The following table gives calculated values of transverse speed of sound and estimated Vickers hardness for 13 crystals of space group Imm2. The calculations were carried out in tblite at the GFN1-xTB level.

| crystal | transverse speed of sound (km/s) | estimated Vickers hardness (GPa) |
|---|---|---|
| Al5AsP4 | 3.76 | 5.51 |
| Al3AsP2 | 3.55 | 5.34 |
| Al2Ga2InP5 | 3.21 | 5.29 |
| Ga3AsP2 | 2.89 | 5.29 |
| Al5As2P3 | 3.43 | 5.18 |
| Si2Ge7Sn | 2.72 | 5.17 |
| Si2Ge3Sn | 2.75 | 5.09 |
| SiGe7Sn2 | 2.49 | 4.75 |
| Al2In3P5 | 2.79 | 4.47 |
| Ga2InAs3 | 2.13 | 3.71 |
| Si3GeSn2 | 2.39 | 3.70 |
| GaIn4AsP4 | 2.28 | 3.70 |
| SiGe2Sn3 | 1.98 | 3.07 |

The transverse speed of sound and the estimated Vickers hardness broadly rise together: crystals whose transverse speed of sound is higher usually also have a higher estimated Vickers hardness. An exception to the trend appears when Al2In3P5 is compared with Si2Ge7Sn. The transverse speed of sound of Al2In3P5, 2.79 km/s, is higher than that of Si2Ge7Sn, 2.72 km/s, and still its estimated Vickers hardness is lower, 4.47 GPa against 5.17 GPa. The estimated Vickers hardness of Al5AsP4, 5.51 GPa, is the highest in the set, whereas that of SiGe2Sn3, 3.07 GPa, is the lowest. The mean estimated Vickers hardness amounts to 5.16 GPa among the 5 crystals that contain aluminium and to 4.31 GPa among the remaining ones.